This table contains 19 crystals that contain arsenic. Their minimum direct gaps were not taken from experiment but calculated with PBE in Elk. These calculations were performed on structures that had already been relaxed at the PBEsol level. The mean atomic mass listed in the table follows from the formula of each crystal rather than from the computed results.

```json
[
  {"crystal": "Ga4Sb2AsP", "structure": "Cm", "mean atomic mass (u)": 78.54, "minimum direct gap (eV)": 0.220},
  {"crystal": "FeAs2", "structure": "Pnnm", "mean atomic mass (u)": 68.56, "minimum direct gap (eV)": 0.494},
  {"crystal": "AlInAs2", "structure": "R3m", "mean atomic mass (u)": 72.91, "minimum direct gap (eV)": 0.592},
  {"crystal": "GaAlAs2", "structure": "P3m1", "mean atomic mass (u)": 61.64, "minimum direct gap (eV)": 0.767},
  {"crystal": "RuAs2", "structure": "Pnnm", "mean atomic mass (u)": 83.64, "minimum direct gap (eV)": 0.815},
  {"crystal": "Ga3As2P", "structure": "I-4m2", "mean atomic mass (u)": 65.00, "minimum direct gap (eV)": 0.899},
  {"crystal": "Ga2AsP", "structure": "P3m1", "mean atomic mass (u)": 61.34, "minimum direct gap (eV)": 0.901},
  {"crystal": "OsAs2", "structure": "Pnnm", "mean atomic mass (u)": 113.36, "minimum direct gap (eV)": 0.926},
  {"crystal": "AlGa2As3", "structure": "Imm2", "mean atomic mass (u)": 65.20, "minimum direct gap (eV)": 0.956},
  {"crystal": "TiCdAsP", "structure": "R3m", "mean atomic mass (u)": 66.54, "minimum direct gap (eV)": 1.183},
  {"crystal": "AlB2Sb2As", "structure": "P3m1", "mean atomic mass (u)": 61.17, "minimum direct gap (eV)": 1.246},
  {"crystal": "Mg2AsCl", "structure": "P3m1", "mean atomic mass (u)": 39.75, "minimum direct gap (eV)": 1.298},
  {"crystal": "AlGa2As2P", "structure": "I-4m2", "mean atomic mass (u)": 57.87, "minimum direct gap (eV)": 1.345},
  {"crystal": "Al4As3P", "structure": "Pmm2", "mean atomic mass (u)": 45.46, "minimum direct gap (eV)": 1.422},
  {"crystal": "Al2AsP", "structure": "Pmn2_1", "mean atomic mass (u)": 39.96, "minimum direct gap (eV)": 1.668},
  {"crystal": "CaMg2As2", "structure": "P-3m1", "mean atomic mass (u)": 47.71, "minimum direct gap (eV)": 1.674},
  {"crystal": "Li3As", "structure": "P6_3/mmc", "mean atomic mass (u)": 23.94, "minimum direct gap (eV)": 1.858},
  {"crystal": "Al2AsP", "structure": "R3m", "mean atomic mass (u)": 39.96, "minimum direct gap (eV)": 2.230},
  {"crystal": "BAs", "structure": "zinc blende", "mean atomic mass (u)": 42.87, "minimum direct gap (eV)": 3.287}
]
```

Crystals with a higher mean atomic mass tend to have a smaller minimum direct gap. One deviation is found for OsAs2 and FeAs2. The mean atomic mass is 113.36 u for OsAs2 and 68.56 u for FeAs2, while the minimum direct gap is 0.926 eV and 0.494 eV, so the minimum direct gap of OsAs2 is larger despite its higher mean atomic mass. The largest minimum direct gap in the table is found for BAs (3.287 eV), the smallest for Ga4Sb2AsP (0.220 eV).